The following table reports calculated mean nearest-neighbour distance, elastic constant C12 and elastic constant C33 for 11 crystals of space group P3m1 that contain iodine. The calculations were made with LDA, and SIESTA was used throughout.

| crystal | mean nearest-neighbour distance (Å) | C12 (GPa) | C33 (GPa) |
|---|---|---|---|
| Be2PI | 2.17 | 48.2 | 61 |
| Be2AsI | 2.24 | 48.3 | 60 |
| Zn2PI | 2.39 | 46.0 | 63 |
| MgZnPI | 2.41 | 50.1 | 46 |
| MgZnAsI | 2.49 | 48.5 | 35 |
| Mg2PI | 2.54 | 36.6 | 37 |
| Li4I3Cl | 2.57 | 17.5 | 23 |
| CuAgI2 | 2.62 | 38.8 | 77 |
| Ca2PI | 2.87 | 22.0 | 78 |
| Ca2SbI | 3.04 | 19.9 | 58 |
| Ca2BiI | 3.07 | 19.5 | 54 |

Of the crystals in the table, Ca2BiI has the largest mean nearest-neighbour distance, at 3.07 Å, and Be2PI the smallest, at 2.17 Å. As a rule, the elastic constant C12 and the mean nearest-neighbour distance move in opposite directions in this table, although individual crystals may depart from this. Compare MgZnPI and Be2PI: the elastic constant C12 is higher for MgZnPI (50.1 GPa against 48.2 GPa), whereas the mean nearest-neighbour distance of MgZnPI is larger (2.41 Å against 2.17 Å). This does not follow the tendency. An additional case of this kind is given by MgZnAsI and Zn2PI, for which the higher elastic constant C12 belongs to MgZnAsI (48.5 GPa, compared with 46.0 GPa for Zn2PI), whereas the mean nearest-neighbour distance of MgZnAsI is larger (2.49 Å, compared with 2.39 Å). Down one group of the periodic table, with all other elements unchanged, the mean nearest-neighbour distance rises steadily: Be2PI 2.17 Å, Mg2PI 2.54 Å, Ca2PI 2.87 Å.